### Crystals that contain vanadium: computed volume per atom and density

For 10 crystals that contain vanadium, volume per atom and density were calculated with PBEsol in VASP. The table sums up what came out. The mean atomic mass column is worked out from the formula and is not an output of the calculations.

| crystal | structure | volume per atom (Å³) | mean atomic mass (u) | density (g/cm³) |
|---|---|---|---|---|
| VH2 | fluorite | 6.0 | 17.65 | 4.85 |
| VH | rock salt | 7.4 | 25.98 | 5.80 |
| VH | NiAs type | 7.7 | 25.98 | 5.62 |
| VH | wurtzite | 8.1 | 25.98 | 5.30 |
| V2N3 | P-3m1 | 8.3 | 28.78 | 5.76 |
| VW | Cmmm | 14.4 | 117.39 | 13.57 |
| NbVRe | Fmm2 | 14.9 | 110.02 | 12.23 |
| VW3 | Fm-3m | 15.0 | 150.62 | 16.67 |
| VS2 | CdI2 type | 16.1 | 38.35 | 3.97 |
| Ba2V3Tl5O12 | P-42m | 27.4 | 74.61 | 4.53 |

In most cases a higher mean atomic mass goes along with a larger volume per atom. Compare VW with VS2: VW has the higher mean atomic mass, 117.39 u against 38.35 u, and still its volume per atom is smaller, 14.4 Å³ against 16.1 Å³. Another exception is VW3 compared with Ba2V3Tl5O12. VW3 has the higher mean atomic mass (150.62 u against 74.61 u), yet its volume per atom of 15.0 Å³ is smaller than the 27.4 Å³ of Ba2V3Tl5O12. The 4 crystals that contain hydrogen have a mean volume per atom of 7.3 Å³, against 16.0 Å³ for the rest. Of all the crystals listed, Ba2V3Tl5O12 has the largest volume per atom (27.4 Å³) and VH2 the smallest (6.0 Å³).